We report the formation energies of 12 crystals of space group Pmmm, calculated at the r2SCAN level with VASP. The mean atomic mass is not a calculated quantity but follows directly from the chemical formula.

```
crystal     formation energy (eV/atom)  mean atomic mass (u)
Ge4Se3S                        -0.1341                    70
Y3ScAl2N6                      -1.5093                    37
NiAuPd4Sn2                     -0.3323                   115
MgZn3O4                        -1.9293                    36
TaRuO4                         -2.1112                    58
CdHg2SnSe4                     -0.3316                   119
NbCoIrRu                       -0.3048                   111
Zr3HfS8                        -1.4950                    59
Ru3WO8                         -1.4441                    51
ZrHf3S8                        -1.4585                    74
TiTaSiGe                       -0.3329                    82
ZrTi7Si8                       -0.5164                    41
```

In broad terms, the formation energy tends to be higher where the mean atomic mass is higher. Comparing NiAuPd4Sn2 with Ge4Se3S illustrates a departure from the trend. With a mean atomic mass of 115 u against 70 u, NiAuPd4Sn2 might be expected to follow the pattern, yet its formation energy of -0.3323 eV/atom is lower than the -0.1341 eV/atom found for Ge4Se3S. A further exception is found for Zr3HfS8 and ZrTi7Si8: Zr3HfS8 has the higher mean atomic mass of the two (59 u against 41 u), yet its formation energy (-1.4950 eV/atom) is lower than that of ZrTi7Si8 (-0.5164 eV/atom).